Minimum direct gap, mean nearest-neighbour distance and effective hole mass in crystals of three elements

For 11 crystals of three elements I computed the minimum direct gap, mean nearest-neighbour distance and effective hole mass using rev-vdW-DF2 as implemented in VASP. The values are collected below.

| crystal | minimum direct gap (eV) | mean nearest-neighbour distance (Å) | hole mass (mₑ) |
|---|---|---|---|
| Ga2TeS (R3m) | 0.6 | 2.4879 | 0.3 |
| MgPbS2 (P3m1) | 1.6 | 2.5491 | 0.7 |
| Mo4Te7Se (Cm) | 0.9 | 2.6845 | 2.0 |
| GaInS2 (P3m1) | 0.8 | 2.4509 | 0.3 |
| ZnPS3 (C2/m) | 2.4 | 2.1469 | 0.7 |
| Pb2Bi2Se5 (P-3m1) | 0.3 | 2.9844 | 0.2 |
| ZnSnSe2 (R3m) | 0.8 | 2.5763 | 0.4 |
| InBi3S6 (R3m) | 0.7 | 2.7380 | 0.7 |
| TiCdCl6 (R-3m) | 1.9 | 2.3957 | 3.4 |
| Sb2Te2S (Cm) | 0.4 | 2.7580 | 0.2 |
| ZnPbS2 (Cm) | 1.7 | 2.4315 | 0.4 |

Where the minimum direct gap is larger, the mean nearest-neighbour distance tends to be smaller, with some exceptions. An exception I find is Mo4Te7Se, whose minimum direct gap (0.9 eV) is larger than that of Ga2TeS (0.6 eV) while its mean nearest-neighbour distance (2.6845 Å) is larger than that of Ga2TeS (2.4879 Å). The mean nearest-neighbour distance ranges from 2.1469 Å for ZnPS3 to 2.9844 Å for Pb2Bi2Se5.